None of the values in this table are measured. The work function and surface energy of these 16 films that contain ruthenium come from r2SCAN calculations carried out in GPAW 26.7.0.

| crystal | crystal structure | film | work function (eV) | surface energy (J/m²) |
|---|---|---|---|---|
| AlCuRu(110) | half-Heusler | 9.9 Å | 3.758 | 0.167 |
| Al6CuRu2(100) | C2/m | 12.5 Å | 3.973 | 1.670 |
| NiRuSiGe(100) | P2_1 | 14.0 Å | 4.317 | 1.615 |
| RuMoSi(110) | half-Heusler | 4.1 Å | 4.318 | 2.437 |
| HfRu(110) | CsCl type | 18.1 Å | 4.335 | 2.514 |
| NiRuSi2(100) | P2_1 | 9.2 Å | 4.364 | 1.929 |
| YRu2Si2(100) | I4/mmm | 6.2 Å | 4.389 | 2.356 |
| TaNbRu2(110) | P4/mmm | 4.3 Å | 4.394 | 2.446 |
| PtRuSiGe(001) | P2_1 | 14.8 Å | 4.425 | 1.622 |
| Al2Ru(110) | I4/mmm | 8.9 Å | 4.443 | 1.890 |
| Ru2SiGe(001) | P2_1 | 4.8 Å | 4.705 | 2.174 |
| RuC2(100) | Pmmn | 6.4 Å | 4.741 | 3.138 |
| RuSb2(010) | Pnnm | 10.0 Å | 4.745 | 1.177 |
| RuGe(110) | CsCl type | 17.0 Å | 4.810 | 1.345 |
| NiPtRu2(110) | Pmmm | 6.5 Å | 5.141 | 2.091 |
| IrRuO4(100) | P-42_1m | 4.5 Å | 5.919 | 2.026 |

Sorting the table by surface energy does not put the work function in any recognisable order. Among the crystals that contain aluminium, of which there are 3, the work function averages 4.058 eV. The rest of the table averages 4.662 eV. The work function runs from 3.758 eV for AlCuRu(110) up to 5.919 eV for IrRuO4(100).